Here we compare 14 point defects in crystals that contain sulfur by their outward shift of the neighbours and maximum shift of a host atom. The values are not measured but calculated, with Stillinger-Weber in LAMMPS 22 Jul 2025.

\begin{tabular}{lrrrr}
\hline
crystal & crystal structure & defect & mean outward shift of neighbours (Å) & max. shift of a host atom (Å) \\
\hline
Hg6Te3Se2S & P3m1 & S-on-Se antisite (site 2 of 2), cell of 36 atoms & -0.1 & 0.08 \\
Zn2Hg2SeS3 & Pmm2 & S-on-Se antisite, cell of 32 atoms & -0.1 & 0.09 \\
Zn3SeS2 & P3m1 & Se vacancy, cell of 23 atoms & -0.1 & 0.07 \\
Zn2CdHgS4 & P3m1 & Cd-on-Hg antisite, cell of 32 atoms & 0.0 & 0.04 \\
Zn4SeS3 & P3m1 & S vacancy (site 1 of 3), cell of 31 atoms & 0.0 & 0.05 \\
Cd2HgS3 & P3m1 & Hg-on-Cd antisite (site 2 of 2), −1\% biaxial strain in the (0001) plane, cell of 24 atoms & 0.0 & 0.01 \\
WMoS4 & – & W-on-Mo antisite, sheet, cell of 36 atoms & 0.0 & 0.01 \\
W2SeS3 & – & Se-on-S antisite (site 2 of 3), sheet, cell of 36 atoms & 0.0 & 0.03 \\
ZnCd6S7 & R3 & S vacancy (site 1 of 3), cell of 27 atoms & 0.0 & 0.10 \\
Zn3CdSeS3 & P3m1 & Se-on-S antisite (next to 3 Cd and 1 Zn), +3\% biaxial strain in the (0001) plane, cell of 32 atoms & 0.1 & 0.06 \\
Cd4Se3S & Cm & Se-on-S antisite, cell of 32 atoms & 0.1 & 0.06 \\
ZnHgSeS & R3m & Se-on-S antisite, cell of 28 atoms & 0.1 & 0.08 \\
Zn2SeS & P-4m2 & Se-on-S antisite, −0.8\% biaxial strain in the (001) plane, cell of 32 atoms & 0.1 & 0.07 \\
Cd4TeSe2S & Pm & Te-on-Se antisite (site 2 of 2), −1\% biaxial strain in the (001) plane, cell of 32 atoms & 0.1 & 0.12 \\
\hline
\end{tabular}

In this table, maximum shift of a host atom and outward shift of the neighbours show no clear relation to each other. The mean maximum shift of a host atom is 0.07 Å for the 10 crystals that contain selenium and 0.04 Å for the rest of the table.